# Formation energy, mean nearest-neighbour distance and bulk modulus across crystals of four elements

I ran MACE-MPA-0 calculations in MACE for 20 crystals of four elements. The table gives their formation energy, mean nearest-neighbour distance and bulk modulus. The mean atomic mass is simply taken from the composition.

| crystal | structure | formation energy (eV/atom) | mean nearest-neighbour distance (Å) | mean atomic mass (u) | bulk modulus (GPa) |
|---|---|---|---|---|---|
| ScHf5FeSb2 | Amm2 | -0.424 | 2.7870 | 137 | 107 |
| Mg3Sn3Se2S4 | P2/m | -0.776 | 2.6867 | 60 | 43 |
| Ta2Co3RhRu2 | C2/m | -0.230 | 2.6651 | 105 | 254 |
| MnFeCoNi2 | Pm | 0.008 | 2.4831 | 57 | 148 |
| Al3GaIn3P7 | R3m | -0.394 | 2.4409 | 51 | 80 |
| Ti4Ni3IrSi4 | Pm | -0.882 | 2.4183 | 56 | 167 |
| In4B2Sb3As3 | C2 | 0.085 | 2.3732 | 89 | 53 |
| Ni3PdSi2Ge2 | Pm | -0.414 | 2.3575 | 60 | 140 |
| BaCaSn2O6 | Fm-3m | -2.269 | 2.2351 | 51 | 143 |
| Ta2NbVC4 | P4/mmm | -0.590 | 2.2063 | 69 | 343 |
| Be4CdTeS4 | R3m | -0.701 | 2.1766 | 40 | 67 |
| Sr3CaZn2N4 | Amm2 | -0.627 | 2.1104 | 49 | 67 |
| TiCo6AgC2 | P4/mmm | -0.023 | 2.0322 | 53 | 200 |
| Cd4SiGeO8 | P2/m | -1.606 | 2.0058 | 48 | 154 |
| Sc3Al2GaN6 | Cm | -1.382 | 1.9674 | 29 | 142 |
| HfTi2NbO8 | Cmm2 | -3.166 | 1.9564 | 41 | 172 |
| ScIn3Cu4O8 | C2/m | -1.573 | 1.9379 | 48 | 113 |
| ZrHf2Ge3N8 | P1 | -0.653 | 1.9013 | 56 | 113 |
| ScInSi2O7 | C2/m | -2.869 | 1.7290 | 30 | 151 |
| CaCd2C3N6 | C2/m | -0.342 | 1.5343 | 32 | 81 |

ScHf5FeSb2 comes out with the largest mean nearest-neighbour distance, 2.7870 Å. At the other end is CaCd2C3N6, with 1.5343 Å. Crystals with a larger mean nearest-neighbour distance mostly have a higher mean atomic mass as well. It is a tendency, not a strict rule. Compare Be4CdTeS4 with ZrHf2Ge3N8. Be4CdTeS4 has the larger mean nearest-neighbour distance of the two, 2.1766 Å against 1.9013 Å. Its mean atomic mass is still lower, 40 u against 56 u. Al3GaIn3P7 and Ta2NbVC4 also go against the tendency. With 2.4409 Å against 2.2063 Å, Al3GaIn3P7 has the larger mean nearest-neighbour distance. Its mean atomic mass of 51 u is still lower than the 69 u of Ta2NbVC4. The mean nearest-neighbour distance hardly differs between Mg3Sn3Se2S4 and Ta2Co3RhRu2 (2.6867 Å and 2.6651 Å). The mean atomic mass does: 60 u for Mg3Sn3Se2S4, 105 u for Ta2Co3RhRu2.